Below you will find 6 crystals of space group P3m1. Their band gaps were calculated with PBE+SOC, and VASP 6.6.1 was the program used. The structures used here were relaxed beforehand with a different method, PBEsol. Unlike the other columns, the mean atomic mass comes from the formula alone, not from the calculations.

| crystal | band gap (eV) | mean atomic mass (u) |
|---|---|---|
| WSiC2 | 0.00 | 59.0 |
| GaIn2Sb3 | 0.00 | 110.8 |
| SiSn | 0.00 | 73.4 |
| SiGe2 | 0.35 | 57.8 |
| SiGe | 0.36 | 50.4 |
| AlInP2 | 1.45 | 50.9 |

As a general pattern, the mean atomic mass tends to be lower where the band gap is larger. Some crystals may not follow it. Looking closely, AlInP2 and SiGe do not fit the pattern. The band gap is 1.45 eV for AlInP2 and 0.36 eV for SiGe, while the mean atomic mass is 50.9 u for AlInP2 and 50.4 u for SiGe, so the mean atomic mass of AlInP2 is higher.